Results for crystals of space group Pm-3m that contain selenium, volume per atom and density

Below are 8 crystals of space group Pm-3m that contain selenium with their volume per atom and density. The values were calculated with PBE, using GPAW 26.7.0.

| crystal | volume per atom (Å³) | density (g/cm³) |
|---|---|---|
| Li3TlSe3 | 24.9 | 4.4 |
| Se | 22.6 | 5.8 |
| Sc3PbSe4 | 23.0 | 5.9 |
| Cd4Se3S | 22.8 | 6.5 |
| SnPb3SeS3 | 27.3 | 7.0 |
| Cd3PbSe4 | 25.1 | 7.1 |
| GePb3Se4 | 28.3 | 7.4 |
| SnPb3Se4 | 29.4 | 7.4 |

The 5 crystals that contain lead have a mean density of 7.0 g/cm³. For the others the mean is 5.6 g/cm³. As a tendency, a higher density goes with a larger volume per atom. Not every pair follows the tendency. Cd4Se3S has a higher density than Li3TlSe3 (6.5 g/cm³ against 4.4 g/cm³), yet its volume per atom of 22.8 Å³ is smaller than the 24.9 Å³ of Li3TlSe3. Dividing the mean atomic mass (in u) by the volume per atom (in Å³) and multiplying by 1.6605 gives the density in g/cm³.